The following table gives the Debye temperature, lattice thermal conductivity at 300 K, Grüneisen parameter and linear thermal expansion coefficient at 300 K of 9 crystals with the antifluorite structure. Every value in it was calculated with PBEsol in Quantum ESPRESSO 7.5.

| crystal | elastic Debye temperature (K) | lattice thermal conductivity at 300 K (W/(m K)) | Grüneisen parameter at 300 K | linear thermal expansion at 300 K (×10⁻⁶/K) |
|---|---|---|---|---|
| Be2C | 1689 | 112 | 1.27 | 6 |
| Li2S | 593 | 13 | 1.22 | 22 |
| Li2Se | 384 | 11 | 1.20 | 23 |
| Na2S | 363 | 6 | 1.35 | 26 |
| Li2Te | 271 | 8 | 1.17 | 24 |
| Na2Se | 267 | 4 | 1.32 | 27 |
| K2S | 242 | 4 | 1.31 | 26 |
| K2Se | 193 | 3 | 1.28 | 26 |
| Rb2Se | 140 | 2 | 1.34 | 28 |

Of the crystals in the table, Be2C has the highest lattice thermal conductivity at 300 K (112 W/(m K)) and Rb2Se the lowest (2 W/(m K)). As a rough rule, the higher the Debye temperature, the higher the lattice thermal conductivity at 300 K, with some exceptions. Compare Na2S and Li2Te. The Debye temperature is 363 K for Na2S and 271 K for Li2Te, the lattice thermal conductivity at 300 K 6 W/(m K) and 8 W/(m K). Here the crystal with the higher Debye temperature has the lower lattice thermal conductivity at 300 K, contrary to the trend. Going down the group in the series Li2S 13 W/(m K), Na2S 6 W/(m K), K2S 4 W/(m K), the lattice thermal conductivity at 300 K falls at every step.